The table lists the Poisson's ratio and Debye temperature of 15 crystals that contain tin, which we calculate with LDA in VASP 6.6.1.

| crystal | structure | Poisson's ratio | elastic Debye temperature (K) |
|---|---|---|---|
| SrTi2SnO6 | Fm-3m | 0.2696 | 645 |
| Hf2GeSnO8 | Immm | 0.3033 | 528 |
| MgZnSn2O6 | R3 | 0.3215 | 496 |
| ZnSnN2 | P2_1/c | 0.3303 | 413 |
| ZnCdSn2O6 | R3 | 0.3620 | 388 |
| MoSn2 | P6_222 | 0.2605 | 363 |
| SnSiO4 | Pc | 0.2091 | 339 |
| SiSn | wurtzite | 0.2465 | 325 |
| RbKSn2O3 | R-3m | 0.2051 | 276 |
| Sn3PbS4 | Pm-3m | 0.2834 | 274 |
| SiSn | NiAs type | 0.3450 | 253 |
| SnPb3S4 | Pm-3m | 0.2791 | 245 |
| RhSn2 | fluorite | 0.3681 | 242 |
| NiAg5Sn2 | Pmm2 | 0.3778 | 235 |
| Ba3SnO | Pm-3m | 0.2391 | 232 |

Across the table, the Poisson's ratio does not follow the Debye temperature in any clear way. Separating the 3 crystals that contain zinc from the rest gives mean values of Poisson's ratio of 0.3379 and 0.2822, respectively.